Here we consider 7 point defects in crystals that contain antimony and report their density of states near the Fermi level and defect formation energy, which were calculated at the rev-vdW-DF2 level with VASP 6.6.1.

| crystal | crystal structure | defect | DOS within 0.4 eV of the Fermi level (states/eV per atom) | defect formation energy (eV) |
|---|---|---|---|---|
| PtGeSb2Te5 | P3m1 | Ge vacancy, cell of 35 atoms | 0.500 | -0.424 |
| ZrWSb2Cl2 | P-6m2 | W-on-Sb antisite, cell of 24 atoms | 0.310 | 1.420 |
| Ni2SbTe2 | P6_3/mmc | H interstitial, cell of 31 atoms | 0.523 | 0.805 |
| Bi3Sb3Se4S2 | P3m1 | Sb-on-Se antisite (site 2 of 4), cell of 36 atoms | 0.208 | 1.115 |
| ScGeSbSe4 | R3m | Se vacancy (next to 3 Ge), cell of 27 atoms | 0.358 | 2.407 |
| GaBSbN | R3m | H interstitial, cell of 29 atoms | 0.126 | 0.616 |
| GaGe2SbTe5 | P3m1 | Ge-on-Ga antisite, cell of 36 atoms | 0.350 | 0.233 |

Within this table, the density of states near the Fermi level and the defect formation energy show no clear relation to each other. The 3 crystals that contain tellurium have a mean density of states near the Fermi level of 0.458 states/eV per atom, compared with 0.251 states/eV per atom for the rest. At one end of the range stands the H interstitial in Ni2SbTe2, with a density of states near the Fermi level of 0.523 states/eV per atom, and at the other the H interstitial in GaBSbN, with 0.126 states/eV per atom.